## Table of surface energy, density of states near the Fermi level, mean nearest-neighbour distance and work function for films with (0001) faces

The table below lists the surface energy, density of states near the Fermi level, mean nearest-neighbour distance and work function of 9 films with (0001) faces, calculated with PBEsol in VASP 6.6.1.

| crystal | crystal structure | film | surface energy (J/m²) | DOS within 0.2 eV of the Fermi level (states/eV per atom) | mean nearest-neighbour distance (Å) | work function (eV) |
|---|---|---|---|---|---|---|
| Mg(0001) | hcp | 15.5 Å | 0.6 | 0.420 | 3.1667 | 3.770 |
| Cu(0001) | hcp | 4.1 Å | 1.6 | 0.351 | 2.5053 | 4.849 |
| Ru3Mo(0001) | P6_3/mmc | 8.6 Å | 2.8 | 1.024 | 2.5446 | 4.802 |
| Pd(0001) | P6_3/mmc | 11.3 Å | 1.6 | 2.243 | 2.7333 | 5.386 |
| TaSiGe(0001) | P3_212 | 6.7 Å | 2.3 | 0.746 | 2.6166 | 4.320 |
| Ru3W(0001) | P6_3/mmc | 6.5 Å | 2.9 | 1.089 | 2.5971 | 4.958 |
| TiW2(0001) | CdI2 type | 16.5 Å | 4.0 | 1.006 | 2.6377 | 4.140 |
| Mo2As2O(0001) | R-3m | 6.3 Å | 0.9 | 1.014 | 2.0933 | 4.819 |
| AlRh3(0001) | P6_3/mmc | 6.5 Å | 2.1 | 1.335 | 2.6131 | 4.920 |

As a tendency, a crystal with a larger work function also has a higher density of states near the Fermi level. Cu(0001) and TiW2(0001) go against this tendency. The work function is 4.849 eV for Cu(0001) and 4.140 eV for TiW2(0001), so it is larger for Cu(0001), but the density of states near the Fermi level of Cu(0001) is lower: 0.351 states/eV per atom compared with 1.006 states/eV per atom. The highest density of states near the Fermi level in the table belongs to Pd(0001) and the lowest density of states near the Fermi level to Cu(0001).